## Calculated bulk modulus and effective hole mass of crystals of space group P-4m2

The table below gathers 16 crystals of space group P-4m2 and gives their bulk modulus and effective hole mass, all calculated with r2SCAN in VASP.

| crystal | bulk modulus (GPa) | hole mass (mₑ) |
|---|---|---|
| CsKCdSe2 | 26.19 | 1.282 |
| ScInN2 | 142.98 | 1.121 |
| GaBN2 | 267.94 | 0.535 |
| Al3CuAs2Se2 | 74.42 | 0.498 |
| Al2PN | 132.85 | 0.486 |
| MgHgS2 | 59.17 | 0.425 |
| Cd2SeS | 56.20 | 0.297 |
| AlInP2 | 79.72 | 0.290 |
| GaBP2 | 119.54 | 0.244 |
| AlBAs2 | 97.95 | 0.232 |
| Cd4Te3Se | 42.79 | 0.217 |
| Cd2TeSe | 45.80 | 0.212 |
| GaAlAs2 | 74.59 | 0.197 |
| GaBAs2 | 99.54 | 0.172 |
| AlInAs2 | 67.27 | 0.170 |
| Si3Sn | 78.73 | 0.168 |

The bulk modulus and the effective hole mass show no clear connection in this table.